For 13 crystals of space group Cmcm, the volume per atom and formation energy were calculated with r2SCAN+rVV10 in the unnamed code and are given in the table. The mean atomic mass is not a calculated result but follows from the formula.

```
crystal    volume per atom (Å³)  mean atomic mass (u)  formation energy (eV/atom)
Pb3SeO6                   18.66                    80                      -1.128
Hf3Co2Si3                 14.84                    92                      -0.837
Hf3N2O3                   13.86                    76                      -3.002
Al3NiCuRu                 12.82                    51                      -0.368
CaNiO2                    12.18                    33                      -2.121
Hf3Ni2Si3                 14.95                    92                      -0.923
MgCo2O4                    8.45                    29                      -1.773
Ge3N2O3                   10.56                    37                      -0.968
FeCo3Ge                   11.34                    61                      -0.159
Pb3TeO6                   19.97                    85                      -1.122
SrPtS2O                   19.37                    73                      -1.230
Al3NiCuRh                 12.86                    51                      -0.499
Pb3SO6                    17.50                    75                      -1.476
```

The mean atomic mass mostly increases along with the volume per atom. This does not hold for SrPtS2O and Hf3Co2Si3. The volume per atom of SrPtS2O is larger, 19.37 Å³ against 14.84 Å³, while its mean atomic mass is lower, 73 u against 92 u. Pb3SeO6 is also an exception. Although a larger volume per atom is recorded for Pb3SeO6 than for Hf3Ni2Si3 (18.66 Å³ vs. 14.95 Å³), a lower mean atomic mass is obtained for it (80 u vs. 92 u).